Using VASP 6.6.1 with PBEsol, we computed the densities of 10 crystals of two elements. The results are listed in the table. The column with the mean atomic mass was added from the formulas and was not an output of the calculations.

| crystal | mean atomic mass (u) | density (g/cm³) |
|---|---|---|
| HBr (Cmc2_1) | 40 | 3.17 |
| NaB (rock salt) | 17 | 1.52 |
| VW3 (Fm-3m) | 151 | 16.67 |
| SnSe (P6_3/mmc) | 99 | 5.01 |
| HfH3 (P6_3/mmc) | 45 | 9.95 |
| MgS (CsCl type) | 28 | 2.75 |
| RuW (WC type) | 142 | 16.22 |
| InSe2 (P4/nmm) | 91 | 6.59 |
| InAs (rock salt) | 95 | 6.96 |
| TiSi (Cmmm) | 38 | 4.47 |

VW3 came out with the highest density, 16.67 g/cm³, and NaB with the lowest density, 1.52 g/cm³. Crystals with a higher density tended to have a higher mean atomic mass as well. This did not hold for HfH3 and SnSe. The density of HfH3 was higher, 9.95 g/cm³ against 5.01 g/cm³, yet its mean atomic mass was lower, 45 u against 99 u. Although its atoms were heavier, SnSe was less dense than HfH3 because they took up more room, with a volume per atom of 32.8 Å³ against 7.6 Å³.